### Notes on maximum zone-centre phonon frequency without LO shift, minimum optical phonon frequency and Fermi velocity in crystals of space group P4/mmm

Table of maximum zone-centre phonon frequency without LO shift, minimum optical phonon frequency and Fermi velocity, calculated with PBEsol in GPAW, covering 16 crystals of space group P4/mmm. The column of mean atomic mass was worked out from the formulae, not calculated.

<table>
<tr><th>crystal</th><th>max. phonon at Γ, no LO shift (cm⁻¹)</th><th>mean atomic mass (u)</th><th>min. optical phonon at Γ (cm⁻¹)</th><th>mean Fermi velocity (×10⁵ m/s)</th></tr>
<tr><td>TiAl</td><td>309.09</td><td>37.4</td><td>270.7</td><td>3.736</td></tr>
<tr><td>FeSi2</td><td>553.03</td><td>37.3</td><td>228.5</td><td>2.370</td></tr>
<tr><td>TaVC2</td><td>699.45</td><td>64.0</td><td>203.6</td><td>5.241</td></tr>
<tr><td>MgRu</td><td>299.74</td><td>62.7</td><td>201.8</td><td>3.654</td></tr>
<tr><td>ZrHfCN</td><td>546.22</td><td>73.9</td><td>187.8</td><td>8.537</td></tr>
<tr><td>HfTaC2</td><td>654.39</td><td>95.9</td><td>163.3</td><td>7.978</td></tr>
<tr><td>AgRu</td><td>215.95</td><td>104.5</td><td>131.6</td><td>3.734</td></tr>
<tr><td>TiTaMo2</td><td>283.48</td><td>105.2</td><td>123.1</td><td>4.567</td></tr>
<tr><td>TaNbRu2</td><td>204.70</td><td>119.0</td><td>106.3</td><td>3.952</td></tr>
<tr><td>Ta2RuW</td><td>208.36</td><td>161.7</td><td>101.5</td><td>3.768</td></tr>
<tr><td>NiAg3</td><td>222.59</td><td>95.6</td><td>95.0</td><td>5.372</td></tr>
<tr><td>ZrHfSiGe</td><td>347.97</td><td>92.6</td><td>85.0</td><td>4.046</td></tr>
<tr><td>La2GaIn</td><td>120.28</td><td>115.6</td><td>76.2</td><td>3.211</td></tr>
<tr><td>HgPbS2</td><td>192.95</td><td>118.0</td><td>32.5</td><td>7.242</td></tr>
<tr><td>GaSb</td><td>106.10</td><td>95.7</td><td>32.0</td><td>10.864</td></tr>
<tr><td>TaMoN2</td><td>484.42</td><td>76.2</td><td>-323.4</td><td>5.973</td></tr>
</table>

The maximum zone-centre phonon frequency without LO shift broadly runs against the mean atomic mass: a higher mean atomic mass usually comes with a lower maximum zone-centre phonon frequency without LO shift. The trend fails for HfTaC2 and MgRu. Although the mean atomic mass of HfTaC2 is higher (95.9 u, against 62.7 u), its maximum zone-centre phonon frequency without LO shift is higher, at 654.39 cm⁻¹ against 299.74 cm⁻¹. Split by whether they contain carbon: 3 crystals do, with a mean maximum zone-centre phonon frequency without LO shift of 633.35 cm⁻¹, and the rest average 272.97 cm⁻¹. TaVC2 has the highest maximum zone-centre phonon frequency without LO shift, at 699.45 cm⁻¹. GaSb has the lowest, at 106.10 cm⁻¹.

The table gives imaginary frequencies as negative numbers. A structure with such a mode is not stable in this form.